### The minimum direct gap and formation energy of crystals that contain germanium

Calculations with PBE+D3(BJ) in CP2K 2026.2 supplied the minimum direct gap and formation energy for the 9 crystals that contain germanium listed here.

| crystal | minimum direct gap (eV) | formation energy (eV/atom) |
|---|---|---|
| Ge2N2O (Cmc2_1) | 2.9 | -0.48 |
| GeO2 (Ima2) | 3.6 | -1.46 |
| Li2ZnGeO4 (C2/m) | 2.7 | -1.82 |
| Ge2N2O (Imm2) | 3.1 | -0.45 |
| SiGe3 (P3m1) | 0.3 | 0.03 |
| GeSnCO (R3m) | 1.6 | 0.05 |
| GeSbSe (Pnna) | 0.8 | -0.10 |
| SiGeN2 (R3m) | 2.2 | -0.57 |
| GeO2 (C222_1) | 3.2 | -1.46 |

Where the formation energy is higher, the minimum direct gap is generally smaller. The tendency does not hold everywhere. For Ge2N2O (Imm2), the formation energy is -0.45 eV/atom, above the -1.82 eV/atom of Li2ZnGeO4, but the minimum direct gap of Ge2N2O (Imm2), 3.1 eV, is larger than that of Li2ZnGeO4, 2.7 eV. The spread in formation energy is bounded by Li2ZnGeO4, at -1.82 eV/atom, and GeSnCO, at 0.05 eV/atom.